## Results for crystals of space group P31m: volume per atom, band gap and effective hole mass

For 10 crystals of space group P31m, the table shows the volume per atom, band gap and effective hole mass. These were obtained from r2SCAN calculations in the unnamed code. The mean atomic mass follows directly from the formula. No calculation is needed for it.

| crystal | mean atomic mass (u) | volume per atom (Å³) | band gap (eV) | hole mass (mₑ) |
|---|---|---|---|---|
| Al2Ga3InN6 | 38.5 | 11.63 | 2.6 | 0.5 |
| Zr2TiZn3N6 | 42.5 | 11.76 | 2.0 | 0.5 |
| Al3Ga2InP6 | 43.4 | 21.23 | 1.9 | 0.3 |
| Ga6AsN5 | 46.9 | 12.86 | 1.4 | 0.4 |
| MgZn2Cd3O6 | 49.0 | 13.94 | 0.8 | 0.6 |
| AlGa2In3P6 | 58.1 | 22.99 | 1.4 | 0.3 |
| Al5InAs6 | 58.3 | 23.70 | 1.9 | 0.3 |
| Ga5InAs3P3 | 65.1 | 22.32 | 1.0 | 0.2 |
| GaIn5P6 | 69.1 | 24.75 | 1.2 | 0.2 |
| LiAl3Ag2Te6 | 89.1 | 26.94 | 0.5 | 0.4 |

The mean atomic mass and the volume per atom tend to rise together. Where the mean atomic mass is higher, the volume per atom is mostly larger too. Ga6AsN5 does not fit the pattern when set beside Al3Ga2InP6. Its mean atomic mass is higher (46.9 u against 43.4 u). Its volume per atom is smaller (12.86 Å³ against 21.23 Å³). The volume per atom ranges from 11.63 Å³ for Al2Ga3InN6 to 26.94 Å³ for LiAl3Ag2Te6. The volume per atom averages 12.08 Å³ over the 3 crystals that contain nitrogen. Over the rest it averages 22.27 Å³. These calculations do not show whether all of these crystals can be made. Some exist only on paper.